Computed density, Debye temperature, elastic constant C13 and effective electron mass of crystals that contain beryllium

This memo covers 10 crystals that contain beryllium. For each one the table gives density, Debye temperature, elastic constant C13 and effective electron mass, as calculated with r2SCAN in VASP.

```
crystal,density (g/cm³),elastic Debye temperature (K),C13 (GPa),electron mass (mₑ)
BeTeO4 (I-4),3.7,293.3,19.46,0.654
Be2SiGeAs4 (I-4),4.5,450.3,50.09,0.305
Be2Cd3Se4S (I-4m2),5.1,252.2,53.84,0.157
BeO (P4_2/mnm),2.9,1180.4,111.58,0.575
BeTe (wurtzite),5.0,337.9,21.33,0.353
BeSe (wurtzite),4.2,462.0,29.78,0.391
Be2SiSnAs4 (I-4),4.7,404.8,48.61,0.297
MgBeHg2Te4 (P3m1),6.2,165.5,27.35,0.073
Be2SiGeP4 (I-4),3.0,637.5,58.64,0.329
BeGeAs2 (I-42d),4.9,420.3,47.67,0.319
```

The highest Debye temperature in the table belongs to BeO, at 1180.4 K, and the lowest to MgBeHg2Te4, at 165.5 K. Sorting by Debye temperature mostly sorts by density in reverse: crystals with a higher Debye temperature generally show a lower density. BeGeAs2 goes against this: its Debye temperature is higher than that of BeTeO4 (420.3 K against 293.3 K), yet its density is higher (4.9 g/cm³ against 3.7 g/cm³).